### Density of states near the Fermi level and work function of films with (001) faces that contain nitrogen

The numbers in this table are calculated, not measured: density of states near the Fermi level and work function for 6 films with (001) faces that contain nitrogen, from LDA runs in SIESTA. The crystal structures were relaxed beforehand with PBE.

| crystal | crystal structure | film | DOS within 0.2 eV of the Fermi level (states/eV per atom) | work function (eV) |
|---|---|---|---|---|
| TiNbN2(001) | I4_1/amd | 8.7 Å | 0.50 | 3.24 |
| ZrTi2N3(001) | Immm | 4.6 Å | 0.54 | 3.58 |
| Zr2HfN3(001) | I4/mmm | 13.7 Å | 0.32 | 2.24 |
| Ti6CN5(001) | Cmmm | 12.8 Å | 0.37 | 3.22 |
| HfTiN2(001) | Pmmn | 15.8 Å | 0.38 | 3.23 |
| ZrN(001) | rock salt | 11.5 Å | 0.34 | 2.57 |

ZrTi2N3(001) comes out with the largest work function, 3.58 eV. The smallest work function belongs to Zr2HfN3(001), at 2.24 eV. Sorted by density of states near the Fermi level, the crystals come out in exactly the same order as sorted by work function, with no exceptions. If we group the 3 crystals that contain zirconium on their own, their work function averages 2.80 eV. The others average 3.23 eV.